This section reports the density, mean nearest-neighbour distance and Fermi velocity of 9 crystals that contain vanadium. The values were calculated with Quantum ESPRESSO, using AM05.

| crystal | structure | density (g/cm³) | mean nearest-neighbour distance (Å) | mean Fermi velocity (×10⁵ m/s) |
|---|---|---|---|---|
| NbVN2 | P-6m2 | 7.49 | 2.11 | 2.43 |
| VC | rock salt | 6.01 | 2.06 | 4.88 |
| NbVC2 | R-3m | 7.06 | 2.12 | 4.92 |
| VFe | CsCl type | 7.80 | 2.45 | 2.67 |
| VPt3 | Cu3Au type | 18.38 | 2.73 | 2.69 |
| NbVC | P3m1 | 7.06 | 2.07 | 2.38 |
| NbVMo2 | P4/mmm | 9.18 | 2.70 | 6.84 |
| ZrVC2 | P-6m2 | 5.42 | 2.12 | 4.15 |
| NbVC2 | P-6m2 | 5.95 | 2.06 | 4.50 |

When the crystals are compared in pairs, the one with the higher density usually also has the larger mean nearest-neighbour distance. Compare NbVC and ZrVC2: the density is higher for NbVC (7.06 g/cm³ against 5.42 g/cm³), whereas the mean nearest-neighbour distance of NbVC is smaller (2.07 Å against 2.12 Å). This does not follow the tendency.